The table below gathers 16 nitrogen interstitials and gives their density of states near the Fermi level, maximum shift of a host atom and defect formation energy, all calculated with r2SCAN in VASP 6.6.1.

| crystal | crystal structure | defect | DOS within 0.4 eV of the Fermi level (states/eV per atom) | max. shift of a host atom (Å) | defect formation energy (eV) |
|---|---|---|---|---|---|
| TaVC2 | P4/mmm | N interstitial, cell of 33 atoms | 0.424 | 0.375 | 4.01 |
| ZrB2 | P6/mmm | N interstitial, cell of 25 atoms | 0.162 | 0.430 | 3.55 |
| HfBe2 | P6/mmm | N interstitial, cell of 37 atoms | 0.461 | 0.178 | -2.20 |
| AuPt | R-3m | N interstitial, cell of 33 atoms | 0.511 | 0.249 | 2.10 |
| Hf | hcp | N interstitial, cell of 37 atoms | 0.737 | 0.029 | -4.46 |
| MgHf2IN3 | P4/mmm | N interstitial, cell of 29 atoms | 0.120 | 0.456 | 1.80 |
| YB6 | Pm-3m | N interstitial, cell of 29 atoms | 0.144 | 0.440 | 1.28 |
| Fe | bcc | N interstitial, cell of 33 atoms | 0.681 | 0.336 | -0.13 |
| Ta2Si | I4/mcm | N interstitial, cell of 25 atoms | 0.507 | 0.080 | -0.22 |
| Mg14SiSb | P-6m2 | N interstitial, cell of 33 atoms | 0.337 | 0.166 | -1.89 |
| HfTi3N4 | R-3m | N interstitial, cell of 33 atoms | 0.359 | 0.662 | 4.35 |
| Ta5Si3 | P6_3/mcm | N interstitial, cell of 33 atoms | 0.434 | 0.072 | -3.58 |
| Ti | fcc | N interstitial, cell of 28 atoms | 1.421 | 0.049 | -4.34 |
| Ti3TaSi4 | Pmmm | N interstitial, cell of 33 atoms | 0.524 | 0.252 | 0.46 |
| HfN | NiAs type | N interstitial, cell of 37 atoms | 0.212 | 0.663 | 3.03 |
| GaIn2Te3 | P-3m1 | N interstitial, cell of 25 atoms | 0.378 | 0.864 | 1.84 |

Of all the crystals listed, the N interstitial in GaIn2Te3 has the largest maximum shift of a host atom, namely 0.864 Å, and the N interstitial in Hf the smallest, namely 0.029 Å. In most cases, the crystals with the higher defect formation energy are also the ones with the larger maximum shift of a host atom. The comparison between the N interstitial in TaVC2 and the N interstitial in GaIn2Te3 breaks the pattern. The defect formation energy is 4.01 eV for the N interstitial in TaVC2 and 1.84 eV for the N interstitial in GaIn2Te3, but the maximum shift of a host atom of the N interstitial in TaVC2, 0.375 Å, is smaller than the 0.864 Å found for the N interstitial in GaIn2Te3. Among the 3 entries that contain nitrogen, the mean maximum shift of a host atom is 0.594 Å, while for the others it is 0.271 Å. Here the defects carry no charge, and their energies are calculated for exchange of atoms with the pure elements.